### Elastic constant C11, Young's modulus and elastic constant C44 of crystals that contain niobium: calculated values

This table holds calculated elastic constant C11, Young's modulus and elastic constant C44 for 9 crystals that contain niobium. The calculations used MACE-MPA-0 and were run in MACE 0.3.16.

```json
[
  {"crystal": "Nb4Cu3Ir", "structure": "P4/mmm", "C11 (GPa)": 253, "Young's modulus (GPa)": 135.3, "C44 (GPa)": 93.19},
  {"crystal": "NbCd3", "structure": "Cu3Au type", "C11 (GPa)": 141, "Young's modulus (GPa)": 136.0, "C44 (GPa)": 79.78},
  {"crystal": "Nb3Pt", "structure": "Pm-3n", "C11 (GPa)": 351, "Young's modulus (GPa)": 236.7, "C44 (GPa)": 78.51},
  {"crystal": "KBaNbPbO6", "structure": "F-43m", "C11 (GPa)": 240, "Young's modulus (GPa)": 183.5, "C44 (GPa)": 65.57},
  {"crystal": "TaNb3", "structure": "Pm-3n", "C11 (GPa)": 253, "Young's modulus (GPa)": 129.5, "C44 (GPa)": 43.24},
  {"crystal": "TiNb3N4", "structure": "Pm-3m", "C11 (GPa)": 609, "Young's modulus (GPa)": 238.1, "C44 (GPa)": 39.17},
  {"crystal": "NbAl12", "structure": "Im-3", "C11 (GPa)": 136, "Young's modulus (GPa)": 99.9, "C44 (GPa)": 39.14},
  {"crystal": "ScNbSn4", "structure": "I422", "C11 (GPa)": 106, "Young's modulus (GPa)": 72.4, "C44 (GPa)": 25.87},
  {"crystal": "SrNb3O6", "structure": "R3m", "C11 (GPa)": 248, "Young's modulus (GPa)": 86.3, "C44 (GPa)": 8.12}
]
```

Crystals with a higher elastic constant C11 mostly have a higher Young's modulus as well. TaNb3 does not follow this: its elastic constant C11 is higher than that of KBaNbPbO6 (253 GPa against 240 GPa), yet its Young's modulus is lower (129.5 GPa against 183.5 GPa). The same kind of exception appears when I compare SrNb3O6 with NbCd3. The elastic constant C11 of SrNb3O6 is 248 GPa and that of NbCd3 is 141 GPa, so SrNb3O6 has the higher elastic constant C11. Even so, the Young's modulus of SrNb3O6 (86.3 GPa) is lower than that of NbCd3 (136.0 GPa). In this set, TiNb3N4 has the highest Young's modulus and ScNbSn4 the lowest Young's modulus, with values of 238.1 GPa and 72.4 GPa.